For 7 crystals of space group P-42m that contain oxygen, the minimum direct gap, effective electron mass and formation energy were calculated with r2SCAN using VASP 6.6.1, and the results are collected in the following table.

```
crystal    minimum direct gap (eV)  electron mass (mₑ)  formation energy (eV/atom)
HfGe3O8                      2.552               0.304                     -2.1668
ZrHf3O8                      5.061               0.921                     -3.8522
HfTi3O8                      2.962               2.271                     -3.4035
ZrHf2GeO8                    4.504               1.649                     -3.3770
ZrHf2SiO8                    4.423               2.149                     -3.6338
HfSn3O8                      2.462               0.260                     -2.2633
Zr3HfO8                      4.778               0.866                     -3.8016
```

Among all entries, the largest minimum direct gap is found for ZrHf3O8 and the smallest minimum direct gap for HfSn3O8, with values of 5.061 eV and 2.462 eV respectively. On the whole, the minimum direct gap runs against the formation energy, with crystals of higher formation energy mostly showing a smaller minimum direct gap. A counterexample is provided by HfGe3O8, whose formation energy of -2.1668 eV/atom is higher than the -2.2633 eV/atom of HfSn3O8, while its minimum direct gap of 2.552 eV is larger than that of HfSn3O8, which is 2.462 eV. Taking the 4 crystals that contain zirconium as one group, their mean minimum direct gap comes to 4.691 eV, against 2.659 eV for all other crystals in the table.